Crystals of space group R3: computed minimum direct gap, birefringence, static permittivity and effective hole mass

In the following table, 8 crystals of space group R3 are compared by their minimum direct gap, birefringence, static permittivity and effective hole mass, each value calculated with PBEsol in VASP 6.6.1.

| crystal | minimum direct gap (eV) | birefringence, extraordinary less ordinary index | static relative permittivity | hole mass (mₑ) |
|---|---|---|---|---|
| Li2TiWO6 | 3.62 | −0.45 | 21.77 | 1.75 |
| NaTiSnBiO6 | 2.50 | −0.22 | 46.19 | 1.48 |
| Lu2YScO6 | 4.13 | −0.12 | 15.63 | 1.21 |
| YSc3O6 | 4.32 | −0.12 | 19.05 | 1.08 |
| YGa2InO6 | 2.64 | −0.07 | 16.25 | 1.78 |
| Lu2GaInO6 | 2.57 | −0.07 | 15.64 | 1.94 |
| Al2S3 | 2.01 | 0.04 | 9.48 | 1.37 |
| Al5GaN6 | 3.69 | 0.05 | 8.88 | 0.68 |

A tendency can be seen for the birefringence to be lower in crystals whose static permittivity is higher. For YGa2InO6 and Lu2YScO6 the tendency does not hold. With 16.25, the static permittivity of YGa2InO6 is higher than the 15.63 of Lu2YScO6, yet its birefringence, -0.07, is higher than -0.12. NaTiSnBiO6 has the highest static permittivity in the table, 46.19, and Al5GaN6 the lowest static permittivity, 8.88.